Calculations with MACE-MPA-0 in MACE 0.3.16 gave the mean nearest-neighbour distance, shear modulus and maximum zone-centre phonon frequency without LO shift of 9 crystals that contain sulfur, which are collected in the table. The column for mean atomic mass is obtained from the formula of each crystal and not from the calculations.

| crystal | structure | mean nearest-neighbour distance (Å) | shear modulus (GPa) | mean atomic mass (u) | max. phonon at Γ, no LO shift (cm⁻¹) |
|---|---|---|---|---|---|
| TaCrS2O2 | Cmmm | 2.157 | 65.7 | 54.8 | 698 |
| GePb2Se2S | Immm | 2.900 | 23.9 | 112.8 | 194 |
| Zn5Hg3S8 | P3m1 | 2.395 | 23.8 | 74.1 | 312 |
| AlGa3S6 | R3 | 2.400 | 23.3 | 42.9 | 340 |
| InAuS2 | R-3m | 2.390 | 16.7 | 94.0 | 384 |
| Hg6TeSe3S2 | P3m1 | 2.680 | 13.2 | 136.0 | 227 |
| MgCd4Te4S | Cm | 2.740 | 13.0 | 101.6 | 247 |
| Sc2CuAgS4 | I-4 | 2.410 | 10.2 | 48.7 | 324 |
| Sr2MgReS6 | Fm-3m | 2.577 | 6.3 | 57.8 | 418 |

As a tendency, the crystals whose maximum zone-centre phonon frequency without LO shift is higher show a smaller mean nearest-neighbour distance. One departure from this concerns Sr2MgReS6 and Zn5Hg3S8. Although the maximum zone-centre phonon frequency without LO shift of Sr2MgReS6 is higher, at 418 cm⁻¹ against 312 cm⁻¹, its mean nearest-neighbour distance is larger, at 2.577 Å against 2.395 Å. Among these crystals the maximum zone-centre phonon frequency without LO shift is highest for TaCrS2O2 (698 cm⁻¹) and lowest for GePb2Se2S (194 cm⁻¹).